## Computed mean nearest-neighbour distance, density and formation energy of crystals that contain arsenic

I ran TPSS calculations in VASP 6.6.1 for 12 crystals that contain arsenic, and the table gives the mean nearest-neighbour distance, density and formation energy that came out of them. The column for mean atomic mass needs no calculation. It follows from the formula of each crystal. Whether all of these crystals can be made is not something these calculations reveal, and some exist only on paper.

| crystal | mean nearest-neighbour distance (Å) | density (g/cm³) | mean atomic mass (u) | formation energy (eV/atom) |
|---|---|---|---|---|
| Y4As2Se3 (P-6m2) | 2.8376 | 4.928 | 82.5 | -1.52 |
| GaAs (zinc blende) | 2.4740 | 5.151 | 72.3 | -0.34 |
| Tl3AsSe3 (R3m) | 2.7564 | 7.428 | 132.1 | -0.33 |
| AlGa2SbAs2 (I-4m2) | 2.5179 | 4.816 | 73.0 | -0.29 |
| GaInAsP (Pmm2) | 2.4737 | 4.885 | 72.6 | -0.26 |
| Ga2In4As3P3 (Cm) | 2.5016 | 4.923 | 76.4 | -0.23 |
| GaIn5As6 (Cm) | 2.5862 | 5.367 | 91.1 | -0.22 |
| In2SbAs (P-4m2) | 2.7351 | 5.446 | 106.6 | -0.12 |
| AlBiAsP (P3m1) | 2.5260 | 5.059 | 85.5 | -0.11 |
| SiPbAs2 (I-42d) | 2.5368 | 6.447 | 96.3 | 0.02 |
| SiSnAs2 (I-42d) | 2.5158 | 5.165 | 74.2 | 0.06 |
| Ga3As2N5 (I-4m2) | 2.0133 | 5.393 | 42.9 | 0.27 |

On the whole, the mean atomic mass is higher where the mean nearest-neighbour distance is larger, though not in every case. Y4As2Se3 and SiPbAs2 go against this: with 2.8376 Å against 2.5368 Å, Y4As2Se3 has the larger mean nearest-neighbour distance, while its mean atomic mass (82.5 u) is lower than that of SiPbAs2 (96.3 u). The tendency is likewise broken by AlGa2SbAs2 and Ga2In4As3P3: the mean nearest-neighbour distance is larger for AlGa2SbAs2 (2.5179 Å) than for Ga2In4As3P3 (2.5016 Å), but the mean atomic mass is lower for AlGa2SbAs2 (73.0 u) than for Ga2In4As3P3 (76.4 u). The mean nearest-neighbour distance ranges from 2.0133 Å for Ga3As2N5 to 2.8376 Å for Y4As2Se3.